For 11 crystals of space group P4/mmm we have calculated the density of states near the Fermi level and degree of spin polarisation near the Fermi level with PBE, and the runs were done in Quantum ESPRESSO 7.5. The results are tabulated below.

```
crystal	DOS within 0.2 eV of the Fermi level (states/eV per atom)	degree of spin polarisation (%)
Co2NiAg	1.43	79.4
ZrCrRu2	1.04	72.6
Sr2Ni2O5	0.94	88.7
MnAlInNi	0.58	0.3
SrFeSiO2	0.48	21.3
La2CrFeO6	0.46	10.0
LiScFe2O4	0.43	57.7
HfCrN2	0.35	27.0
Sr2RuBiO6	0.35	60.8
Sr2VMnO6	0.21	24.1
CsLiCuF4	0.13	97.5
```

The highest density of states near the Fermi level in the table belongs to Co2NiAg (1.43 states/eV per atom), and the lowest to CsLiCuF4 (0.13 states/eV per atom). Sorting by degree of spin polarisation near the Fermi level does not bring the density of states near the Fermi level into any recognisable order here. Of the crystals listed, 3 contain nickel. Their mean density of states near the Fermi level is 0.98 states/eV per atom, whilst the others come to 0.43 states/eV per atom.